Every value in the table below is a calculated one: CP2K was used with PBEsol to obtain the surface energy and work function of 12 films with (001) faces that contain germanium.

| crystal | crystal structure | film | surface energy (J/m²) | work function (eV) |
|---|---|---|---|---|
| Ta3Si4Ge2(001) | C222 | 13.2 Å | 2.6 | 4.5 |
| Co2SiGe(001) | P2_1 | 9.1 Å | 2.2 | 4.3 |
| Ta3SiGe5(001) | C2 | 6.7 Å | 1.9 | 4.5 |
| TiGe2(001) | Fddd | 8.7 Å | 1.7 | 4.3 |
| Ti2WGe6(001) | C222 | 6.7 Å | 1.6 | 4.0 |
| NiGe(001) | Pnma | 8.6 Å | 1.6 | 4.3 |
| WMo2Si2Ge4(001) | C2/m | 18.7 Å | 1.6 | 4.6 |
| PdGe(001) | Pnma | 6.2 Å | 1.4 | 4.5 |
| NiPd2RuGe2(001) | P-4m2 | 12.8 Å | 1.4 | 4.8 |
| CrGe(001) | P2_13 | 4.7 Å | 1.3 | 4.6 |
| CoPdSiGe(001) | P2_1 | 4.7 Å | 1.2 | 4.7 |
| Pt2SiGe(001) | P2_1/c | 3.7 Å | 1.1 | 4.9 |

Ta3Si4Ge2(001) stands out with the highest surface energy in the table (2.6 J/m²), while the lowest surface energy belongs to Pt2SiGe(001) (1.1 J/m²). As a rule, though not without exceptions, the crystals whose surface energy is higher have a smaller work function. Look at Ta3Si4Ge2(001) and Ti2WGe6(001) to see that the rule is not strict: Ta3Si4Ge2(001) has a higher surface energy (2.6 J/m² against 1.6 J/m²), but a larger work function (4.5 eV against 4.0 eV).